The table below lists the band gap and mean nearest-neighbour distance of 17 crystals that contain sulfur, all calculated with PBEsol+U in VASP.

```
crystal            band gap (eV)  mean nearest-neighbour distance (Å)
Cd2TeS (P4/mmm)            0.000                                 2.87
Sn2TeS (P4/mmm)            0.000                                 3.03
Cd2TeS (R3m)               0.000                                 2.60
Eu2TeS (P4/mmm)            0.202                                 3.12
Cd2HgSeS2 (Imm2)           0.206                                 2.55
VAlS3 (R32)                0.349                                 2.39
HgPbS2 (P3m1)              0.616                                 2.61
Cd3SnSe2S2 (P3m1)          0.846                                 2.60
ZnAg2SiSe2S2 (C2)          0.859                                 2.29
BeCd3Se2S2 (P3m1)          0.979                                 2.42
Mg2ZnHgTe3S (Cm)           1.020                                 2.51
MgCd3Se2S2 (P3m1)          1.027                                 2.55
ZnCu2SiSe2S2 (C2)          1.237                                 2.24
HfZnCu2S4 (I-42m)          1.571                                 2.30
Mg4CdSe4S (Imm2)           2.047                                 2.54
Mg2SeS (P3m1)              2.518                                 2.49
CaSO4 (F-43m)              5.180                                 1.60
```

As a rule, though not a strict one, the crystals with a larger mean nearest-neighbour distance are those with a smaller band gap. The tendency does not always hold. For Mg4CdSe4S the mean nearest-neighbour distance is 2.54 Å, for ZnAg2SiSe2S2 it is 2.29 Å. The band gap of Mg4CdSe4S is 2.047 eV, which is larger than the 0.859 eV of ZnAg2SiSe2S2. Among the crystals, 5 contain tellurium. Their mean band gap is 0.244 eV, whereas that of the others is 1.453 eV.